We calculated the volume per atom, Fermi velocity, density and density of states near the Fermi level of 7 crystals with the rock-salt structure with PBEsol+D3(BJ), using GPAW, and collected the results in the table below.

| crystal | volume per atom (Å³) | mean Fermi velocity (×10⁵ m/s) | density (g/cm³) | DOS within 0.2 eV of the Fermi level (states/eV per atom) |
|---|---|---|---|---|
| LuBi | 27.6 | 8.071 | 11.56 | 0.2 |
| ZnSe | 17.6 | 5.289 | 6.81 | 0.3 |
| BP | 9.6 | 10.817 | 3.61 | 0.4 |
| GeC | 10.0 | 6.956 | 7.04 | 0.4 |
| SnSb | 27.0 | 14.123 | 7.40 | 0.4 |
| LaS | 23.7 | 7.436 | 5.99 | 0.5 |
| InSb | 26.2 | 10.318 | 7.51 | 0.6 |

- Of the crystals listed, LuBi had the largest volume per atom (27.6 Å³) and BP the smallest (9.6 Å³).
- Across the table, the volume per atom and the density mostly increased together.
- One deviation concerned LaS and GeC. Although LaS had the larger volume per atom, with 23.7 Å³ against 10.0 Å³, its density (5.99 g/cm³) was lower than that of GeC (7.04 g/cm³).
- In all comparisons, density was taken as the mean atomic mass divided by the volume per atom. Multiplying this ratio, in u per Å³, by 1.6605 gave values in g/cm³.